For 18 crystals of space group F-43m, the maximum zone-centre phonon frequency without LO shift, density and minimum optical phonon frequency below were calculated with PET-OMat-S in UPET.

| crystal | max. phonon at Γ, no LO shift (cm⁻¹) | density (g/cm³) | min. optical phonon at Γ (cm⁻¹) |
|---|---|---|---|
| ZnCd2Ge | 98.9 | 7.32 | 29.07 |
| RbNdMgHg | 150.1 | 5.65 | 41.72 |
| AlNiAg2 | 218.7 | 8.29 | 126.86 |
| SrZrPt4 | 222.3 | 14.05 | 29.52 |
| ZrHfAlCu | 239.4 | 8.12 | 109.01 |
| RbKInAgCl6 | 267.7 | 3.19 | -53.70 |
| Li2AgPb | 292.5 | 7.10 | 102.23 |
| AlNi4CuSe8 | 316.3 | 5.95 | 89.53 |
| AlCoCuIr | 317.8 | 11.21 | 153.70 |
| Li2AuSn | 325.4 | 7.84 | 108.57 |
| TaCo4W | 376.2 | 13.51 | -61.09 |
| Li2AlAg | 383.5 | 3.94 | 167.92 |
| MnGa4FeO8 | 663.9 | 5.48 | 126.25 |
| NaLaTaFeO6 | 839.0 | 6.82 | -184.85 |
| BaInCuH6 | 985.4 | 4.51 | 122.11 |
| BaGaCuH6 | 1028.6 | 4.29 | 122.28 |
| WSiO4 | 1060.5 | 3.29 | -92.08 |
| BaAlCuH6 | 1269.0 | 3.62 | 104.13 |

Sorting by minimum optical phonon frequency does not sort the crystals by maximum zone-centre phonon frequency without LO shift in any clear way. Across BaAlCuH6 104.13 cm⁻¹, BaGaCuH6 122.28 cm⁻¹, BaInCuH6 122.11 cm⁻¹, where one element moves down its group, the minimum optical phonon frequency shows no steady trend. Where a frequency in the table is negative, it is imaginary, so the structure cannot be stable in this form.